This table collects 13 crystals that contain fluorine together with their minimum direct gaps. The values come from calculations with TPSS, run in Quantum ESPRESSO. The crystal structures themselves come from an earlier relaxation with r2SCAN, a separate method. You do not need a calculation for the mean atomic mass: it comes straight from the formula.

| crystal | structure | mean atomic mass (u) | minimum direct gap (eV) |
|---|---|---|---|
| LiF | wurtzite | 13 | 8.352 |
| LiF | CsCl type | 13 | 9.020 |
| BeF2 | P3_121 | 16 | 9.392 |
| NaZnCO3F | P-6m2 | 24 | 2.520 |
| CaF2 | fluorite | 26 | 8.179 |
| Ca4Cl5F3 | P-43m | 33 | 5.630 |
| Sr2OF2 | Cmmm | 46 | 3.432 |
| CdF2 | P3_121 | 50 | 2.455 |
| CdF2 | P6_222 | 50 | 4.138 |
| CdF2 | fluorite | 50 | 3.963 |
| CdF2 | rutile | 50 | 3.316 |
| CsCdF3 | cubic perovskite | 60 | 4.816 |
| HgF2 | fluorite | 80 | 1.117 |

The minimum direct gap runs from 1.117 eV for HgF2 up to 9.392 eV for BeF2. The mean atomic mass and the minimum direct gap tend to move in opposite directions: where the mean atomic mass is higher, the minimum direct gap is mostly smaller. The trend is not followed by CsCdF3 and NaZnCO3F. The mean atomic mass of CsCdF3 is higher (60 u, against 24 u for NaZnCO3F), while the minimum direct gap of CsCdF3, at 4.816 eV, is larger than the 2.520 eV of NaZnCO3F.